Data on films with (11-20) faces that contain antimony: mean nearest-neighbour distance and surface energy

The table lists the mean nearest-neighbour distance and surface energy of 7 films with (11-20) faces that contain antimony, calculated with SevenNet-l3i5 in SevenNet.

```
crystal            crystal structure   film  mean nearest-neighbour distance (Å)  surface energy (J/m²)
CoNiSbAs(11-20)                 P3m1  7.4 Å                               2.3642                    0.8
CrSb(11-20)                NiAs type  4.0 Å                               2.6838                    0.6
Al4GaSb3P2(11-20)                R3m  8.3 Å                               2.5095                    0.5
GaAlSb2(11-20)                  P3m1  8.8 Å                               2.6496                    0.4
Li4CuAgSb2(11-20)                R3m  6.9 Å                               2.6573                    0.4
In2SbP(11-20)                   R-3m  8.0 Å                               2.7306                    0.3
InSb(11-20)                 wurtzite  4.7 Å                               2.8446                    0.3
```

Crystals with a higher surface energy mostly have a smaller mean nearest-neighbour distance. CrSb(11-20) departs from this pattern relative to GaAlSb2(11-20). Its surface energy is higher, 0.6 J/m² against 0.4 J/m², while its mean nearest-neighbour distance is larger, 2.6838 Å against 2.6496 Å. The largest mean nearest-neighbour distance in the table belongs to InSb(11-20), at 2.8446 Å, and the smallest to CoNiSbAs(11-20), at 2.3642 Å.